Here are 9 crystals of two elements with their density and volume per atom. None of these numbers were measured. They come from r2SCAN calculations run in VASP. The mean atomic mass is simply worked out from the chemical formula, not from the calculations.

| crystal | structure | density (g/cm³) | volume per atom (Å³) | mean atomic mass (u) |
|---|---|---|---|---|
| MnPt2 | Pn-3m | 11.19 | 22.02 | 148.4 |
| MoS2 | R3m | 4.67 | 18.96 | 53.4 |
| Cd2O | P4_2/nmc | 7.44 | 17.92 | 80.3 |
| Ta2C | R-3m | 14.87 | 13.92 | 124.6 |
| Al5Ru3 | Pmmm | 6.67 | 13.62 | 54.8 |
| SiC | wurtzite | 3.23 | 10.32 | 20.0 |
| Si3N4 | P-43m | 3.38 | 9.86 | 20.0 |
| LuH3 | Fm-3m | 9.50 | 7.78 | 44.5 |
| BN | Fd-3m | 2.94 | 7.01 | 12.4 |

At the top for density stands Ta2C, with 14.87 g/cm³. At the bottom stands BN, with 2.94 g/cm³. Sort the crystals by density, and the mean atomic mass mostly climbs along with it.

LuH3 and Al5Ru3 go against the trend. The density is 9.50 g/cm³ for LuH3 and 6.67 g/cm³ for Al5Ru3. But the mean atomic mass is 44.5 u for LuH3 and 54.8 u for Al5Ru3, so it is lower for LuH3. Al5Ru3 has the heavier atoms, but it is still less dense than LuH3. Density is the mean atomic mass over the volume per atom. The volume per atom of Al5Ru3 is 13.62 Å³, and that of LuH3 is 7.78 Å³. The larger volume decides the matter.